With PBEsol in VASP 6.6.1, we calculate the band gap and density of 16 crystals that contain lead and list them below.

| crystal | structure | band gap (eV) | density (g/cm³) |
|---|---|---|---|
| KPbBr3 | Amm2 | 2.00 | 4.3 |
| Ti2SnPbS6 | P4/mmm | 0.00 | 4.9 |
| Ca3PbSe4 | Pm-3m | 1.00 | 5.1 |
| Cs2CdPbF6 | R-3m | 3.16 | 5.8 |
| Zn4Pb4Te5S3 | P3m1 | 0.00 | 6.1 |
| Be2Pb2As3P | R3m | 0.00 | 6.3 |
| Pb6SeS5 | P-6m2 | 1.18 | 6.4 |
| SrMgHfPbO6 | Pmm2 | 1.33 | 6.8 |
| Ge4Sn2Pb3C | R3m | 0.00 | 7.0 |
| La3PbTe4 | Pm-3m | 0.00 | 7.1 |
| CaZrHfPbO6 | F-43m | 3.04 | 7.4 |
| ZnPb2SeS2 | P-3m1 | 0.00 | 7.5 |
| ZrHfSnPbO6 | F-43m | 1.97 | 8.2 |
| Pb3Te2Se | P-6m2 | 0.53 | 8.3 |
| SnPbBi2O6 | R-3 | 1.59 | 8.6 |
| TaPb2BiO6 | C2/m | 1.62 | 10.1 |

With a density of 7.4 g/cm³ for CaZrHfPbO6 and 7.5 g/cm³ for ZnPb2SeS2, the two are close. Their band gap is not: 3.04 eV and 0.00 eV. We see no clear link between the density and the band gap here. Splitting the table, we find a mean band gap of 2.11 eV among the 3 crystals that contain hafnium and 0.85 eV among the remaining ones.